Crystals of space group R3: elastic constant C12 and mean nearest-neighbour distance

This table collects calculated elastic constant C12 and mean nearest-neighbour distance for 10 crystals of space group R3, obtained with SevenNet-0 as implemented in SevenNet 0.13.0. From the formula alone follows the mean atomic mass, so this column is not a calculated result.

| crystal | C12 (GPa) | mean atomic mass (u) | mean nearest-neighbour distance (Å) |
|---|---|---|---|
| MgZn5Te6 | 34 | 93.07 | 2.69 |
| In6AsP5 | 40 | 76.56 | 2.58 |
| Ga6AsP5 | 53 | 54.01 | 2.39 |
| Al6AsP5 | 67 | 32.64 | 2.39 |
| KLiTa2O6 | 77 | 50.39 | 2.03 |
| K2Li2Ta3NbO12 | 78 | 45.99 | 2.02 |
| Li2TaSbO6 | 52 | 41.26 | 1.98 |
| ScAlGa2O6 | 161 | 30.74 | 1.94 |
| Mg2SiSnO6 | 137 | 29.14 | 1.90 |
| HfZn2SiO6 | 188 | 43.33 | 1.88 |

Where the elastic constant C12 is higher, the mean nearest-neighbour distance is in most cases smaller. Compared with Li2TaSbO6, Al6AsP5 has the higher elastic constant C12 (67 GPa against 52 GPa), but its mean nearest-neighbour distance, 2.39 Å, is larger than the 1.98 Å of Li2TaSbO6. The 6 crystals that contain oxygen have a mean elastic constant C12 of 116 GPa, while the others average 48 GPa. For elastic constant C12, the extremes are HfZn2SiO6 with 188 GPa and MgZn5Te6 with 34 GPa.